## Point defects in crystals that contain hafnium: maximum shift of a host atom, outward shift of the neighbours and maximum atomic spin moment

The table covers 7 point defects in crystals that contain hafnium. Each row gives the maximum shift of a host atom, outward shift of the neighbours and maximum atomic spin moment as calculated with PBEsol in VASP.

| crystal | crystal structure | defect | max. shift of a host atom (Å) | mean outward shift of neighbours (Å) | max. spin moment of an atom (μB) |
|---|---|---|---|---|---|
| BaSrZrHfO6 | P4/mmm | Sr vacancy (site 1 of 2), cell of 39 atoms | 0.2 | 0.105 | 0.008 |
| ScHfFe4 | F-43m | Sc-on-Fe antisite, cell of 24 atoms | 0.1 | 0.069 | 1.598 |
| HfVO4 | Cmmm | Hf-on-V antisite, cell of 24 atoms | 0.1 | 0.104 | 1.188 |
| HfTiAl4O10 | Amm2 | Al vacancy (site 1 of 2), cell of 47 atoms | 0.3 | 0.178 | 0.531 |
| ZrHfTe2Se2 | P2/m | Se vacancy, cell of 23 atoms | 0.4 | 0.355 | 0.000 |
| Hf2TiVO8 | Cmm2 | V-on-Hf antisite (site 2 of 2), cell of 24 atoms | 0.1 | -0.094 | 1.108 |
| HfGeO4 | Cmmm | Ge vacancy, cell of 23 atoms | 0.6 | 0.277 | 0.825 |

There is a tendency for the maximum shift of a host atom to be larger where the outward shift of the neighbours is larger. The Se vacancy in ZrHfTe2Se2 has a larger outward shift of the neighbours than the Ge vacancy in HfGeO4 (0.355 Å vs. 0.277 Å), yet the maximum shift of a host atom of the Se vacancy in ZrHfTe2Se2 is smaller: 0.4 Å vs. 0.6 Å.